The following table summarises volume per atom and formation energy for 8 crystals with the zinc-blende structure. The values were computed in Quantum ESPRESSO at the rev-vdW-DF2 level. The mean atomic mass follows directly from the formula of each crystal and is not a calculated result.

```
crystal  mean atomic mass (u)  volume per atom (Å³)  formation energy (eV/atom)
TlI                     165.6                  59.7                       −0.68
HgI                     163.7                  46.8                       −0.13
PbSe                    143.1                  40.0                       −0.31
HgS                     116.3                  26.3                       −0.20
HgF                     109.8                  22.0                       −0.87
GeTe                    100.1                  37.6                        0.21
SiC                      20.0                  10.5                       −0.29
HS                       16.5                  10.6                        0.73
```

At the ends of the range of the volume per atom stand TlI (59.7 Å³) and SiC (10.5 Å³). A general tendency is seen: as the volume per atom becomes larger, the mean atomic mass mostly becomes higher too. The tendency does not hold for GeTe compared with HgS. With volume per atom values of 37.6 Å³ and 26.3 Å³, their mean atomic masses are 100.1 u and 116.3 u, so the mean atomic mass of GeTe is lower.